## Distance to the site's neighbours and change in volume per atom computed for a set of point defects in crystals that contain zirconium

The table lists distance to the site's neighbours and change in volume per atom for 10 point defects in crystals that contain zirconium, calculated with PBEsol in VASP 6.6.1.

| crystal | crystal structure | defect | mean distance to neighbours (Å) | change in volume (%) |
|---|---|---|---|---|
| Zr4H7O | P-43m | Hf-doped, cell of 24 atoms | 2.0597 | −0.634 |
| ZrTiPt6 | P6_3/mmc | Mn-doped, cell of 32 atoms | 2.8052 | −0.100 |
| ZrCoBi | half-Heusler | 6.25% Fe | 2.6512 | 0.113 |
| BaZrO3 | cubic perovskite | In-doped, cell of 40 atoms | 2.1488 | 0.357 |
| Zr2Ag | I4/mmm | 20% In | 3.0668 | 0.440 |
| Zr4O | Pm-3m | C-doped, cell of 35 atoms | 2.2534 | 0.698 |
| Zr8N5 | P-4m2 | 6.25% Sn | 2.4313 | 0.969 |
| ZrOsP | P-62m | Se-doped, cell of 27 atoms | 2.6127 | 1.157 |
| ZrN | rock salt | 6.25% B | 2.2962 | 1.188 |
| BaZrS3 | Pnma | 12.5% Bi | 2.6692 | 1.526 |

Sorting the crystals by change in volume per atom does not bring any clear order into their distances to the site's neighbours.